Calculated shear modulus, volume per atom and elastic constant C13 for 15 crystals of four elements are tabulated here. Method: PBEsol, program: unnamed code.

| crystal | structure | shear modulus (GPa) | volume per atom (Å³) | C13 (GPa) |
|---|---|---|---|---|
| TaWMoP3 | P-6 | 143 | 14.6 | 180 |
| Al3NiPtRu | P4mm | 90 | 13.1 | 132 |
| ZrTaCN | P4/mmm | 194 | 11.4 | 106 |
| TiAl5WMo | P4/mmm | 57 | 15.2 | 101 |
| BaSrTa2O6 | P4/mmm | 92 | 13.2 | 96 |
| ScTaMnCo | P4mm | 76 | 14.3 | 95 |
| KScNb2O6 | P4/mmm | 45 | 12.5 | 93 |
| SrMnSO6 | P312 | 63 | 11.6 | 64 |
| Ga4GeSb2Te | I-42m | 30 | 27.4 | 37 |
| CaCdBiF | P4/nmm | 19 | 22.1 | 33 |
| BeCd5Te4Se2 | P3m1 | 15 | 30.0 | 32 |
| Cd4HgTe3Se2 | R3m | 14 | 31.8 | 31 |
| Pb3BPO3 | P6_3/mmc | 24 | 17.8 | 29 |
| Na2Ag2TeSe | P4/nmm | 15 | 23.0 | 27 |
| MgPbSeS | P4/mmm | 35 | 23.8 | 19 |

- Cd4HgTe3Se2 has the largest volume per atom (31.8 Å³), ZrTaCN the smallest (11.4 Å³).
- The shear modulus tends to fall as the volume per atom rises, with some exceptions.
- The comparison between TaWMoP3 and KScNb2O6 breaks the pattern. The volume per atom is 14.6 Å³ for TaWMoP3 and 12.5 Å³ for KScNb2O6, but the shear modulus of TaWMoP3, 143 GPa, is higher than the 45 GPa found for KScNb2O6.
- Likewise, BaSrTa2O6 has a larger volume per atom than SrMnSO6 (13.2 Å³ against 11.6 Å³) while its shear modulus (92 GPa) is higher than that of SrMnSO6 (63 GPa).